**Crystals that contain selenium: band gap and formation energy**

For each of 7 crystals that contain selenium, the file records the band gap and formation energy as calculated with PBE using VASP.

```
crystal,band gap (eV),formation energy (eV/atom)
Cd5Te3Se2 (R3m),0.2,-0.508
In3Au5Se4 (C2/m),0.0,-0.076
Cu5Se2S3 (R3m),0.0,-0.156
GaHgSe2 (I-42m),0.2,-0.230
Hf4TeSe2S5 (Cm),0.2,-1.407
Bi8Se3S (P3m1),0.0,-0.150
LaGdSeO2 (P3m1),1.8,-3.090
```

There is a broad tendency for a larger band gap to go with a lower formation energy.